This table covers 11 crystals of space group Pm-3n. For each crystal it gives the formation energy, density and lattice parameter a. The values come from calculations with SevenNet-0, run in SevenNet.

| crystal | formation energy (eV/atom) | density (g/cm³) | a (Å) |
|---|---|---|---|
| Nb3Rh | -0.28 | 9.09 | 5.185 |
| Nb3Os | -0.26 | 11.20 | 5.180 |
| Nb3Al | -0.20 | 7.18 | 5.209 |
| PtW3 | -0.13 | 19.32 | 5.044 |
| Zr3Hg | -0.13 | 8.90 | 5.615 |
| Ta3Sb | -0.11 | 14.81 | 5.302 |
| Nb3Au | -0.09 | 10.87 | 5.258 |
| V3Au | -0.04 | 9.99 | 4.881 |
| Nb3In | 0.04 | 8.59 | 5.339 |
| Nb3Bi | 0.08 | 10.30 | 5.398 |
| V3Pb | 0.26 | 9.41 | 5.027 |

V3Pb has the highest formation energy in the table, at 0.26 eV/atom. Nb3Rh has the lowest, at -0.28 eV/atom. Knowing the lattice parameter a of a crystal here says little about its formation energy. PtW3 and V3Pb have nearly the same lattice parameter a, 5.044 Å and 5.027 Å. Their formation energy differs clearly, with -0.13 eV/atom against 0.26 eV/atom.